What follows is a table of minimum direct gaps for 10 crystals of space group Cm that contain sulfur, computed with GPAW 26.7.0 at the HSE06@PBE level. Structural relaxation was done in a separate, earlier step with PBEsol, and the values here were computed on the resulting structures. No calculation is needed for the mean atomic mass, which is obtained from the composition given by the formula.

| crystal | mean atomic mass (u) | minimum direct gap (eV) |
|---|---|---|
| Ge5Te4S | 90.56 | 0.7 |
| Cd3TeSeS | 95.98 | 1.3 |
| Mg2Sn2SeS3 | 57.65 | 1.4 |
| Hg4Pb4SeS7 | 120.91 | 1.8 |
| Cd3SeS2 | 80.05 | 1.8 |
| Cd7HgS8 | 77.75 | 1.9 |
| ZnCd4SeS4 | 72.22 | 1.9 |
| Cd4Pb4SeS7 | 98.86 | 2.2 |
| Zn4Se3S | 66.31 | 2.5 |
| Zn4Pb4SeS7 | 87.11 | 2.7 |

The mean atomic masses do not follow the minimum direct gaps in any clear way across this set. It should be kept in mind that calculations like these cannot tell whether all of the crystals can be made, and some of them have so far existed only on paper.